**Crystals of space group I-42m: calculated density, minimum direct gap and lattice parameter a**

Calculations with HSE06 in VASP supply the density, minimum direct gap and lattice parameter a of the 9 crystals of space group I-42m gathered in the following table. The mean atomic mass in the table is not a result of the calculations but follows from the formula.

```
crystal     mean atomic mass (u)  density (g/cm³)  minimum direct gap (eV)  a (Å)
InCd2AuSe4                106.56              6.2                     0.62  6.106
AlCd2AuTe4                119.90              6.1                     1.27  6.402
CdAg2GeTe4                113.90              5.8                     0.57  6.352
InCd2AgSe4                 95.42              5.5                     1.20  6.161
AlCd2AgTe4                108.76              5.5                     1.76  6.476
AlCd2CuTe4                103.22              5.5                     1.79  6.301
Li3BiO4                    36.72              5.1                     3.12  4.576
AlGaAg2S4                  55.09              4.3                     2.24  5.289
LiMg2GaS4                  31.69              2.5                     4.40  5.639
```

At the top of the range in minimum direct gap stands LiMg2GaS4 with 4.40 eV, while CdAg2GeTe4, with 0.57 eV, sits at the bottom. In general, a higher density goes with a smaller minimum direct gap, though not in every case. For InCd2AuSe4, the density of 6.2 g/cm³ exceeds the 5.8 g/cm³ of CdAg2GeTe4, yet its minimum direct gap is larger, 0.62 eV against 0.57 eV, contrary to the trend. The 6 crystals that contain cadmium have a mean minimum direct gap of 1.20 eV, the others one of 3.25 eV. Down the series AlCd2CuTe4 1.79 eV, AlCd2AgTe4 1.76 eV, AlCd2AuTe4 1.27 eV, the minimum direct gap falls at each step.